Here I collect 9 films that contain phosphorus together with their minimum direct gap, electron affinity and ionisation energy. All values come from my own AM05 calculations in SIESTA. The geometries used here come from an earlier relaxation with r2SCAN, which is a different method.

```
crystal           crystal structure    film  minimum direct gap (eV)  electron affinity (eV)  ionisation energy (eV)
Al4GaAsP4(11-20)                R3m   7.8 Å                    1.491                     4.1                     5.4
OsP2(010)                      Pnnm  11.8 Å                    0.574                     4.7                     5.2
BP(110)                 zinc blende  11.2 Å                    1.026                     5.3                     5.4
Ca2PI(11-20)                   R-3m   8.6 Å                    1.777                     1.7                     3.4
AlGa4P5(11-20)                  R3m   3.8 Å                    2.156                     3.6                     5.6
ZnSiAsP(010)                     Cc  11.6 Å                    1.093                     4.4                     5.2
BaZn2P2(100)                 I4/mmm   4.0 Å                    1.227                     2.1                     3.3
Al2InPN2(11-20)                P3m1   3.5 Å                    2.292                     3.5                     5.6
Ga2InP3(10-10)               P6_3mc  10.2 Å                    1.124                     3.7                     4.9
```

On the whole, crystals with a larger minimum direct gap have a smaller electron affinity, though the rule is not strict. I would point to AlGa4P5(11-20) and BaZn2P2(100) as a case that goes against this. Although AlGa4P5(11-20) has the larger minimum direct gap (2.156 eV, compared with 1.227 eV), its electron affinity (3.6 eV) is larger than that of BaZn2P2(100) (2.1 eV). At one end of the range in electron affinity stands BP(110) with 5.3 eV, at the other Ca2PI(11-20) with 1.7 eV.